The table below lists the densities of states at the Fermi level of 6 crystals of space group Pmm2, calculated with PBE in Quantum ESPRESSO. The column for mean atomic mass came from the formula alone, not from the calculations.

| crystal | mean atomic mass (u) | DOS at the Fermi level (states/eV per atom) |
|---|---|---|
| AlGaPN | 35 | 0.026 |
| Ti2TaNbSi2Ge2 | 71 | 0.503 |
| InBSbAs | 81 | 0.519 |
| AlGaSbN | 58 | 0.333 |
| GaInAsN | 68 | 0.250 |
| AlGaAsN | 46 | 0.175 |

In most cases, the crystals with the higher density of states at the Fermi level also showed the higher mean atomic mass. Comparing AlGaSbN with GaInAsN gave an exception. AlGaSbN had a higher density of states at the Fermi level, 0.333 states/eV per atom against 0.250 states/eV per atom, and still a mean atomic mass that was lower, 58 u against 68 u. The density of states at the Fermi level rose steadily along AlGaPN 0.026 states/eV per atom, AlGaAsN 0.175 states/eV per atom, AlGaSbN 0.333 states/eV per atom, a series in which one element was replaced by the next one down its group. InBSbAs came out with the highest density of states at the Fermi level, 0.519 states/eV per atom, while AlGaPN had the lowest density of states at the Fermi level, 0.026 states/eV per atom.